The table below lists the volume per atom and formation energy of 8 crystals of space group Cmmm that contain oxygen, calculated with PBE+U in VASP 6.6.1. The mean atomic mass is derived from the formula alone and does not come from the calculations.

| crystal | mean atomic mass (u) | volume per atom (Å³) | formation energy (eV/atom) |
|---|---|---|---|
| MgCr3O6 | 27.63 | 10.82 | -2.20 |
| Sr2Pr2Fe4O11 | 45.08 | 12.82 | -2.58 |
| SrV2AgO6 | 39.34 | 11.45 | -2.25 |
| Sr4NbVO8 | 44.45 | 14.61 | -3.15 |
| Sr4CrIrO8 | 51.62 | 14.00 | -2.61 |
| Ba4TiMn3O12 | 47.70 | 12.80 | -2.68 |
| Ba4NbMnO8 | 58.94 | 16.27 | -3.02 |
| Ba5V4NiO15 | 47.56 | 12.88 | -2.72 |

Of the crystals in the table, Ba4NbMnO8 has the largest volume per atom (16.27 Å³) and MgCr3O6 the smallest (10.82 Å³). In most cases, a crystal with a higher formation energy has a smaller volume per atom. The tendency does not hold for Sr2Pr2Fe4O11 and Ba4TiMn3O12. Although the formation energy of Sr2Pr2Fe4O11 is higher (-2.58 eV/atom, compared with -2.68 eV/atom), its volume per atom of 12.82 Å³ is larger than the 12.80 Å³ of Ba4TiMn3O12. The calculations say nothing about whether all of these crystals can be made. Some of them have not been made and exist only as proposals.